# Films that contain titanium and their mean nearest-neighbour distance, surface energy and density of states near the Fermi level

We consider here 6 films that contain titanium, whose mean nearest-neighbour distance, surface energy and density of states near the Fermi level were computed with PW91 in SIESTA and are listed in the table that follows.

| crystal | crystal structure | film | mean nearest-neighbour distance (Å) | surface energy (J/m²) | DOS within 0.2 eV of the Fermi level (states/eV per atom) |
|---|---|---|---|---|---|
| HfTiN(100) | Pmn2_1 | 7.9 Å | 2.0692 | 2.5 | 0.82 |
| Ti2CN(110) | P4/mmm | 6.4 Å | 2.0996 | 1.5 | 0.32 |
| TiW4(110) | C2/m | 8.4 Å | 2.6033 | 3.5 | 0.85 |
| Ti4PdSi(11-20) | P-6m2 | 9.0 Å | 2.5569 | 2.0 | 1.51 |
| TiCu(100) | P4/nmm | 6.2 Å | 2.5560 | 2.3 | 1.07 |
| TiPdSi2(010) | Pmn2_1 | 11.8 Å | 2.5205 | 0.8 | 0.63 |

At 1.51 states/eV per atom, the density of states near the Fermi level of Ti4PdSi(11-20) is the highest in the table, whereas that of Ti2CN(110), at 0.32 states/eV per atom, is the lowest. A larger mean nearest-neighbour distance tends to accompany a higher density of states near the Fermi level in this table. The tendency does not hold for Ti2CN(110) and HfTiN(100). Although the mean nearest-neighbour distance of Ti2CN(110) is larger (2.0996 Å as against 2.0692 Å), its density of states near the Fermi level of 0.32 states/eV per atom is lower than the 0.82 states/eV per atom of HfTiN(100).